Here are 9 crystals of space group P3m1 with their c-axis lattice thermal conductivity at 300 K, elastic constant C12, transverse speed of sound and Young's modulus. Every value comes from a PET-OMat-S calculation run in UPET 0.3.1.

\begin{tabular}{lrrrr}
\hline
crystal & c-axis lattice thermal conductivity at 300 K (W/(m K)) & C12 (GPa) & transverse speed of sound (km/s) & Young's modulus (GPa) \\
\hline
Mg2ZnCdTe4 & 3.48 & 29 & 1.752 & 37 \\
CaMg2AsP & 3.87 & 34 & 3.643 & 91 \\
Mg2ZnCdSe4 & 4.07 & 37 & 2.034 & 46 \\
Mg2ZnCdS4 & 5.17 & 44 & 2.546 & 55 \\
Mg2ZnCdO4 & 8.17 & 80 & 2.911 & 103 \\
MgZn3Se4 & 8.44 & 39 & 2.271 & 61 \\
Al3GaIn2As6 & 8.50 & 41 & 2.690 & 82 \\
AlGaBP3 & 20.04 & 49 & 4.285 & 143 \\
GaInP2 & 38.06 & 45 & 2.936 & 94 \\
\hline
\end{tabular}

No crystal in the table exceeds the c-axis lattice thermal conductivity at 300 K of GaInP2, at 38.06 W/(m K), and none falls below that of Mg2ZnCdTe4, at 3.48 W/(m K). There is a clear tendency here for a higher elastic constant C12 to come with a higher c-axis lattice thermal conductivity at 300 K. Compare Mg2ZnCdS4 with MgZn3Se4. Mg2ZnCdS4 has a higher elastic constant C12, 44 GPa against 39 GPa, and still its c-axis lattice thermal conductivity at 300 K, at 5.17 W/(m K), is lower than that of MgZn3Se4, at 8.44 W/(m K). Averaged over the 3 crystals that contain gallium, the c-axis lattice thermal conductivity at 300 K is 22.20 W/(m K). Averaged over all the others, it is 5.53 W/(m K).